## Table of lattice parameter a and band gap for crystals with the half-Heusler structure

For 11 crystals with the half-Heusler structure, the lattice parameter a and band gap were calculated with LDA, using GPAW 26.7.0, and are given below.

| crystal | a (Å) | band gap (eV) |
|---|---|---|
| NbCoSi | 5.532 | 0.83 |
| ScAuSi | 6.072 | 0.45 |
| ScAuGe | 6.141 | 0.36 |
| NbRuAs | 5.858 | 0.23 |
| ScNiBi | 6.088 | 0.19 |
| ScAuSn | 6.357 | 0.18 |
| LiAlSi | 5.856 | 0.00 |
| PtRhSi | 5.575 | 0.00 |
| TiNiSb | 5.808 | 0.00 |
| CoWSi | 5.466 | 0.00 |
| InCuGe | 6.087 | 0.00 |

The series ScAuSi 0.45 eV, ScAuGe 0.36 eV, ScAuSn 0.18 eV differed in one element only, taken from successive rows of one group. Each step down gave a lower band gap. Sorting the crystals by band gap did not bring the lattice parameters a into any clear order.